The table below lists the mean nearest-neighbour distance and band gap of 20 films that contain indium, all calculated with PBEsol in GPAW.

```
crystal            crystal structure                     film  mean nearest-neighbour distance (Å)  band gap (eV)
In2O3(0001)                   P3_121                    4.9 Å                               2.0297          1.134
In2PN(11-20)                    P3m1                    5.7 Å                               2.2079          0.598
Al3InCu2(110)                   Fmm2                    8.6 Å                               2.5154          0.000
InAgSe2(11-20)                  P3m1                    4.3 Å                               2.5173          1.759
GaInSbAs(11-20)                  R3m                   10.8 Å                               2.5417          0.555
GaIn2SbAs2(11-20)               P3m1                    4.3 Å                               2.5437          1.348
Ga3In2As5(100)                    C2                    9.2 Å                               2.5445          0.680
InS(010)                        Pnnm                   16.0 Å                               2.5494          0.000
InCu2Au2Sn(100)                 I4mm                    8.0 Å                               2.6400          0.000
In6CuAg(110)                    C2/m                    3.9 Å                               2.6593          0.000
Zn2Al2In(010)                      –  14 Å, In at the surface                               2.7552          0.000
InAg3(10-10)                   P-3m1                   10.4 Å                               2.8248          0.000
ScInBiTe3(10-10)                   –   8 Å, Sc at the surface                               2.8777          0.000
InTlTe2(101)                  I4/mcm                   10.8 Å                               2.8942          0.531
InAu(110)                          –   8 Å, Au at the surface                               2.9218          0.000
In3SbAs2(100)                      –   8 Å, As at the surface                               2.9269          0.000
ScIn3(111)                Cu3Au type                    7.7 Å                               3.0795          0.000
In2BiSb(010)                  P2_1/m                    4.8 Å                               3.1033          0.000
Al2In3(001)                        –  11 Å, Al at the surface                               3.1262          0.000
YIn3(111)                 Cu3Au type                   10.5 Å                               3.1622          0.000
```

Among these crystals, YIn3(111) has the largest mean nearest-neighbour distance, at 3.1622 Å, while In2O3(0001) has the smallest, at 2.0297 Å. On the whole, the band gap is smaller where the mean nearest-neighbour distance is larger, although the trend is not strict. Not every pair follows this pattern. Although InTlTe2(101) has a larger mean nearest-neighbour distance than Al3InCu2(110), 2.8942 Å versus 2.5154 Å, its band gap of 0.531 eV is larger than that of Al3InCu2(110), which is 0.000 eV.